Calculated band gap, minimum optical phonon frequency and volume per atom of crystals of three elements

For 13 crystals of three elements, the table gives the band gap, minimum optical phonon frequency and volume per atom. These are calculated values, obtained with PBEsol in Quantum ESPRESSO. The mean atomic mass is included for reference and follows from the formula, not from any calculation.

```
crystal,structure,mean atomic mass (u),band gap (eV),min. optical phonon at Γ (cm⁻¹),volume per atom (Å³)
LaNbC2,P4/mmm,64.0,0.00,-451,14.478
TiSiO4,I-4,23.3,4.12,25,20.456
AlGa3P4,Amm2,45.0,1.44,76,20.207
La3InN,Pm-3m,109.1,0.00,78,26.033
AlCuRh2,P4/mmm,74.1,0.00,97,12.811
LiTaO3,R-3,47.2,4.44,116,11.104
WSiC2,P3m1,59.0,0.00,147,11.421
TaNbC,P3m1,95.3,0.00,149,13.697
Co2SO,P-6m2,41.5,0.00,152,9.984
LiScS2,P3m1,29.0,1.73,165,18.988
MgAlRh2,Heusler,64.3,0.00,195,13.686
TaNbN2,Pmm2,75.5,0.00,209,10.637
V2CO,R-3m,32.5,0.00,222,8.986
```

The minimum optical phonon frequency spans from -451 cm⁻¹ for LaNbC2 to 222 cm⁻¹ for V2CO. The minimum optical phonon frequency and the volume per atom tend to move in opposite directions, so a higher minimum optical phonon frequency usually comes with a smaller volume per atom. The trend does not hold for LiScS2 and AlCuRh2. With 165 cm⁻¹ against 97 cm⁻¹, LiScS2 has the higher minimum optical phonon frequency, and still its volume per atom, at 18.988 Å³, is larger than that of AlCuRh2, at 12.811 Å³. La3InN and LaNbC2 also go against the tendency. The minimum optical phonon frequency of La3InN is higher (78 cm⁻¹ against -451 cm⁻¹), but its volume per atom (26.033 Å³) is larger than that of LaNbC2 (14.478 Å³). Taking only the 3 crystals that contain niobium, the mean minimum optical phonon frequency is -31 cm⁻¹. The remaining crystals average 127 cm⁻¹. The table lists imaginary phonon frequencies as negative numbers. A structure with any of these is not stable in the form shown.